The following table contains calculated maximum gap near the Fermi level and maximum atomic spin moment for 6 chromium vacancies in crystals that contain oxygen. All calculations used PBEsol and were run in VASP.

```
crystal     crystal structure                                             defect  max. gap near the Fermi level (eV)  max. spin moment of an atom (μB)
MgCr2O4              I4_1/amd                       Cr vacancy, cell of 27 atoms                               0.876                               2.6
CrGaO3                    R3c                       Cr vacancy, cell of 39 atoms                               1.153                               2.7
Cr2O3                    R-3c                       Cr vacancy, cell of 39 atoms                               0.753                               2.6
Cr3AlCl4O4                  –  Cr vacancy (6-fold site), sheet, cell of 23 atoms                               0.319                               2.4
CrBO3                    R-3c                       Cr vacancy, cell of 39 atoms                               0.996                               2.7
NaCrO2                   R-3m                       Cr vacancy, cell of 27 atoms                               0.803                               2.4
```

There is a broad tendency for the maximum gap near the Fermi level to increase with the maximum atomic spin moment: entries with a larger maximum atomic spin moment mostly show a larger maximum gap near the Fermi level. A comparison of the Cr vacancy in Cr2O3 and the Cr vacancy in NaCrO2 runs against this tendency. The Cr vacancy in Cr2O3 has the larger maximum atomic spin moment of the two (2.6 μB against 2.4 μB), while its maximum gap near the Fermi level (0.753 eV) is smaller than that of the Cr vacancy in NaCrO2 (0.803 eV). The Cr vacancy in CrGaO3 shows the largest maximum gap near the Fermi level of all entries, 1.153 eV. At the other end of the range lies the Cr vacancy in Cr3AlCl4O4, with 0.319 eV.